Calculated change in volume per atom, substitution energy and distance to the site's neighbours of point defects in crystals that contain titanium

Values of change in volume per atom, substitution energy and distance to the site's neighbours were computed with PBEsol in Quantum ESPRESSO for 8 point defects in crystals that contain titanium. They are listed below.

| crystal | crystal structure | defect | change in volume (%) | substitution energy (eV) | mean distance to neighbours (Å) |
|---|---|---|---|---|---|
| La2Ti2O7 | Fd-3m | Al-doped, cell of 44 atoms | -0.36 | 3.3 | 1.9634 |
| Hf2TiC3 | P-3m1 | V-doped, cell of 24 atoms | -1.02 | 1.0 | 2.1677 |
| Hf2TiN3 | Immm | O-doped, cell of 30 atoms | 0.01 | -1.1 | 2.2786 |
| TiTaC2 | R-3m | F-doped, cell of 28 atoms | 1.25 | -1.9 | 2.3556 |
| TiAlRu2 | Heusler | Pt-doped, cell of 32 atoms | 0.28 | -1.5 | 2.6499 |
| SrTiO3 | cubic perovskite | Mg-doped, cell of 35 atoms | -0.99 | 3.3 | 2.7140 |
| Ti5Si3 | P6_3/mcm | Ge-doped, cell of 32 atoms | 0.34 | 0.2 | 2.7185 |
| Ti2Pd3Si2 | R3m | W-doped, cell of 28 atoms | -0.03 | 3.0 | 2.8783 |

For most crystals in the table, a larger change in volume per atom corresponds to a lower substitution energy. The trend is broken by Al-doped La2Ti2O7 and V-doped Hf2TiC3. With -0.36 %, Al-doped La2Ti2O7 has a larger change in volume per atom than V-doped Hf2TiC3 with -1.02 %, but the substitution energy of Al-doped La2Ti2O7 (3.3 eV) is higher than that of V-doped Hf2TiC3 (1.0 eV). The energies listed are for neutral defects, where atoms are exchanged with the pure elements.